For 7 crystals of three elements, the band gap and mean nearest-neighbour distance below were calculated with GFN1-xTB in tblite 0.8.0. Unlike the other columns, the mean atomic mass comes from the formula, not from the calculations.

```
crystal   structure  band gap (eV)  mean nearest-neighbour distance (Å)  mean atomic mass (u)
Ag3AuCl4      P-43m            1.9                                 2.62                  82.8
WMoS4          Pmmn            1.5                                 2.42                  68.0
SiGe2C          R3m            0.0                                 2.16                  46.3
SiGe4C5          Cm            0.0                                 1.87                  37.9
HfSi5C6          Pm            1.3                                 1.94                  32.6
GeSiC2       P4/mmm            0.0                                 2.14                  31.2
TaSi7C8        P3m1            0.0                                 1.94                  29.6
```

As a tendency, the mean atomic mass is higher where the mean nearest-neighbour distance is larger. GeSiC2 breaks this tendency: its mean nearest-neighbour distance is larger than that of SiGe4C5 (2.14 Å against 1.87 Å), yet its mean atomic mass is lower (31.2 u against 37.9 u). The largest mean nearest-neighbour distance belongs to Ag3AuCl4, at 2.62 Å, and the smallest mean nearest-neighbour distance to SiGe4C5, at 1.87 Å.